### Crystals that contain oxygen and their calculated band gaps

The table lists the band gaps of 15 crystals that contain oxygen, as calculated with PBEsol+D3 in GPAW. Prior to these calculations, all structures were relaxed using PBE+D3(BJ). Unlike the other values, the mean atomic mass follows from the chemical formula.

| crystal | structure | mean atomic mass (u) | band gap (eV) |
|---|---|---|---|
| Bi2Te2O | P4/nmm | 137.8 | 0.5 |
| Bi2Se2O | P4/nmm | 118.4 | 0.7 |
| SnO | P4/nmm | 67.4 | 0.0 |
| Bi3As5O12 | P1 | 59.7 | 2.6 |
| InClO | Pmmn | 55.4 | 2.3 |
| ZnSnO2 | P4mm | 54.0 | 1.4 |
| ZnI2O6 | P3 | 46.1 | 2.8 |
| MgSnO2 | Pm | 43.8 | 1.3 |
| MgSnO2 | P4mm | 43.8 | 1.4 |
| GaAgH4O4 | P2/m | 24.6 | 0.8 |
| BPO4 | I222 | 17.6 | 5.9 |
| AlHO2 | Pnma | 15.0 | 5.7 |
| AlHO2 | Pmmn | 15.0 | 5.0 |
| AlHO2 | Pnnm | 15.0 | 6.0 |
| Mg2H2O3 | P-3m1 | 14.1 | 4.0 |

The band gap ranges from 0.0 eV for SnO to 6.0 eV for AlHO2 (Pnnm). Crystals with a larger band gap tend to have a lower mean atomic mass. This tendency is not followed by Bi3As5O12 and GaAgH4O4. Although Bi3As5O12 has the larger band gap (2.6 eV against 0.8 eV), its mean atomic mass is higher (59.7 u against 24.6 u). A mean band gap of 5.6 eV is found for the 3 crystals that contain aluminium, compared with 2.0 eV for the remainder.

A calculation with PBEsol+D3 usually yields band gaps that are smaller than measured.